Table of volume per atom and density for crystals of space group Pmmm

I ran PET-OMAD-S calculations in UPET on 14 crystals of space group Pmmm to get their volume per atom and density. The table gives the results. I did not calculate the mean atomic mass. It comes from the chemical formula alone.

| crystal | volume per atom (Å³) | mean atomic mass (u) | density (g/cm³) |
|---|---|---|---|
| SiGePb2O8 | 11.569 | 54 | 7.69 |
| Hf2TiAlC4 | 11.229 | 60 | 8.87 |
| ZrHf2MoSi4 | 16.455 | 82 | 8.28 |
| Ti2ZnSn | 16.698 | 70 | 6.96 |
| Zr3TiN4 | 11.222 | 47 | 6.98 |
| Al3GaAu2 | 18.692 | 91 | 8.06 |
| MgScB4 | 9.632 | 19 | 3.23 |
| HfTi3Si4 | 14.929 | 54 | 6.04 |
| Ti3NbC4 | 10.177 | 36 | 5.80 |
| RbKBrF | 26.515 | 56 | 3.50 |
| Zr2HfMoSi4 | 16.471 | 71 | 7.17 |
| ZrHfO4 | 12.536 | 56 | 7.37 |
| ZrVSi2 | 15.039 | 50 | 5.47 |
| Al5W3 | 14.962 | 86 | 9.52 |

Where the volume per atom is larger, the mean atomic mass tends to be higher too, with some exceptions. Compare RbKBrF with Al5W3: the first has the larger volume per atom (26.515 Å³ against 14.962 Å³) and still the lower mean atomic mass (56 u against 86 u). The volume per atom hardly differs between ZrVSi2 (15.039 Å³) and Al5W3 (14.962 Å³), while the mean atomic mass does, 50 u against 86 u.